**Table of volume per atom and density for crystals of three elements**

Using SevenNet 0.13.0, I obtained the volume per atom and density of 11 crystals of three elements at the SevenNet-l3i5 level. These calculated values are listed in the table. The mean atomic mass follows from the formula and does not depend on the calculations.

| crystal | structure | mean atomic mass (u) | volume per atom (Å³) | density (g/cm³) |
|---|---|---|---|---|
| Si4SnC5 | R3m | 29 | 11.582 | 4.2 |
| ScGaN2 | P-4m2 | 36 | 13.251 | 4.5 |
| KFe2As2 | I4/mmm | 60 | 20.036 | 5.0 |
| ZnSnN2 | Ima2 | 53 | 17.372 | 5.1 |
| ZrTi2O | Cmmm | 51 | 15.019 | 5.6 |
| TiTaSi4 | P2_1/m | 57 | 14.835 | 6.4 |
| TiGa3N4 | Pm-3m | 39 | 9.852 | 6.6 |
| TiMoN2 | P-6m2 | 43 | 10.212 | 7.0 |
| TiTaO4 | Pmn2_1 | 49 | 11.549 | 7.0 |
| MgScAu2 | Heusler | 116 | 18.916 | 10.2 |
| InNi2Bi | Pmn2_1 | 110 | 17.735 | 10.3 |

Crystals with a larger volume per atom tend to have a higher mean atomic mass as well, although the trend is not strict. An exception is Si4SnC5: its volume per atom of 11.582 Å³ is larger than that of TiGa3N4 (9.852 Å³), but its mean atomic mass is lower, 29 u compared with 39 u.

I find a mean volume per atom of 12.293 Å³ for the 5 crystals that contain titanium, and of 16.482 Å³ for the rest. At 20.036 Å³, the volume per atom of KFe2As2 is the largest in the table. The smallest volume per atom, 9.852 Å³, belongs to TiGa3N4.